We calculated density, density of states near the Fermi level and volume per atom for 10 crystals that contain cobalt with RPBE, using SIESTA, and put the results in the table below.

| crystal | structure | density (g/cm³) | DOS within 0.2 eV of the Fermi level (states/eV per atom) | volume per atom (Å³) |
|---|---|---|---|---|
| CoNiSiGe | Pm | 6.911 | 0.400 | 13.116 |
| CoNiRuSi6 | Imm2 | 5.081 | 0.411 | 14.060 |
| NbCoIrRu | Pmmm | 12.943 | 0.887 | 14.277 |
| Ta2Co | antifluorite | 13.130 | 1.120 | 17.740 |
| BaCo2As2 | I4/mmm | 6.462 | 0.689 | 20.816 |
| ZrHfCo4Si4 | Cmmm | 7.471 | 0.565 | 13.732 |
| Al2CoRh | P4/mmm | 6.961 | 0.395 | 12.870 |
| Co4AgRh | P-6 | 9.365 | 0.866 | 13.195 |
| HfNbCo4Si4 | Cmmm | 7.686 | 0.521 | 13.383 |
| AlCoAgIr | F-43m | 10.913 | 1.167 | 14.683 |

BaCo2As2 has the largest volume per atom here, 20.816 Å³. At the other end is Al2CoRh, with 12.870 Å³. Roughly speaking, crystals with a larger volume per atom tend to have a higher density of states near the Fermi level too. It doesn't hold for CoNiRuSi6 compared with Co4AgRh. Its volume per atom is larger (14.060 Å³ against 13.195 Å³), yet its density of states near the Fermi level, at 0.411 states/eV per atom, is lower than that of Co4AgRh, at 0.866 states/eV per atom. Likewise, for BaCo2As2 and NbCoIrRu the volume per atom is larger for BaCo2As2 (20.816 Å³ vs. 14.277 Å³), while the density of states near the Fermi level of BaCo2As2 is lower, 0.689 states/eV per atom against 0.887 states/eV per atom. With volume per atom at 14.060 Å³ and 14.277 Å³, CoNiRuSi6 and NbCoIrRu are practically twins there, but not in density of states near the Fermi level, where they have 0.411 states/eV per atom and 0.887 states/eV per atom.